This table gives the mean nearest-neighbour distance, lattice parameter c and density for 6 crystals of space group Imma that contain nitrogen. The values come from calculations with MACE-MPA-0+D3(BJ), done in MACE. The mean atomic mass is not a result of the calculations. It follows from the formula.

```
crystal  mean atomic mass (u)  mean nearest-neighbour distance (Å)   c (Å)  density (g/cm³)
Si2GeN4                    26                               1.8216  7.8986              5.0
HfSi2N4                    42                               1.8658  8.2253              6.9
Si2PbN4                    46                               1.8941  8.4655              7.2
LaZrNO2                    55                               2.1729  5.8429              6.5
ScInN2                     47                               2.2606  6.4251              6.6
La2AsN                     92                               2.7788  8.0958              6.6
```

Of all crystals in the table, Si2PbN4 has the highest density, at 7.2 g/cm³. The lowest density belongs to Si2GeN4, at 5.0 g/cm³. The table shows a link between the two properties. A higher density mostly comes with a larger lattice parameter c. LaZrNO2 and Si2GeN4 go against this tendency. The density of LaZrNO2 is higher, 6.5 g/cm³ against 5.0 g/cm³. Yet its lattice parameter c is smaller, 5.8429 Å against 7.8986 Å.